**Results for point defects in crystals that contain ruthenium: change in volume per atom and distance to the site's neighbours**

The values in the table come from PET-OMat-S calculations in UPET 0.3.1 and give the change in volume per atom and distance to the site's neighbours of 14 point defects in crystals that contain ruthenium.

| crystal | crystal structure | defect | change in volume (%) | mean distance to neighbours (Å) |
|---|---|---|---|---|
| AlRu | CsCl type | 12.5% Sc | 2.974 | 2.688 |
| Al6Cu2Ru | P-3m1 | Mn-doped, cell of 36 atoms | 0.460 | 2.526 |
| ZrRuP | P-62m | 16.7% As | 1.384 | 2.703 |
| Hf3Ru2 | P6_3/m | Co-doped, cell of 30 atoms | -1.210 | 2.255 |
| Au4Ru | R-3m | 25% Pt, +1.5% biaxial strain in the (0001) plane | 0.460 | 2.872 |
| Ga3Ru | P4_2/mnm | 4.17% Pb | 1.655 | 2.676 |
| Ba2TaRuO6 | Fm-3m | Ge-doped, cell of 40 atoms | -1.153 | 1.973 |
| IrRu4 | P-3m1 | 12.5% Mn | -2.046 | 2.621 |
| Co3RuSi4 | R3 | 12.5% Al | 0.909 | 2.624 |
| Ru | hcp | 6.25% V | -0.291 | 2.682 |
| NiRuSi2 | P2_1 | 25% Fe | -2.368 | 2.596 |
| RuSe2 | Pa-3 | Sb-doped, cell of 24 atoms | 5.630 | 2.783 |
| Nb3RuN4 | P3m1 | 16.7% Sn, −0.75% biaxial strain in the (0001) plane | 7.883 | 2.935 |
| IrRu3 | P-3m1 | 12.5% Fe | -0.618 | 2.707 |

- The table shows a general tendency for the change in volume per atom to increase along with the distance to the site's neighbours, although not in every case.
- Au4Ru with 25% Pt and AlRu with 12.5% Sc go against this tendency: Au4Ru with 25% Pt has the larger distance to the site's neighbours (2.872 Å against 2.688 Å), yet its change in volume per atom is smaller (0.460 % against 2.974 %).
- The change in volume per atom ranges from -2.368 % for NiRuSi2 with 25% Fe to 7.883 % for Nb3RuN4 with 16.7% Sn.